Table below has 11 crystals that contain hydrogen. Columns: formation energy and band gap. All values calculated with rVV10 in VASP.

| crystal | structure | formation energy (eV/atom) | band gap (eV) |
|---|---|---|---|
| CoAuH4O4 | P-1 | −0.84 | 0.0 |
| H16C11O2 | P-1 | −0.21 | 2.7 |
| TeH4CN2 | P2_1/c | −0.09 | 2.8 |
| H3SeC4 | P2_1/c | 0.08 | 2.2 |
| H3C4S | P2_1/c | −0.02 | 2.4 |
| H3CCl | P2_1/c | −0.32 | 5.1 |
| H3CBr | P2_1/c | −0.26 | 4.0 |
| H3CI | P2_1/c | −0.21 | 3.1 |
| H6Se4C13 | P-1 | 0.18 | 1.5 |
| SiH22C16Br6N2F2 | P-1 | −0.36 | 2.0 |
| H27C17S | P-1 | −0.18 | 2.6 |

Sorting by band gap says little about formation energy here. One element changes down a group: H3CCl −0.32 eV/atom, H3CBr −0.26 eV/atom, H3CI −0.21 eV/atom. Formation energy rises at each step.

These calculations do not show whether all of these crystals can be made. Some exist only on paper.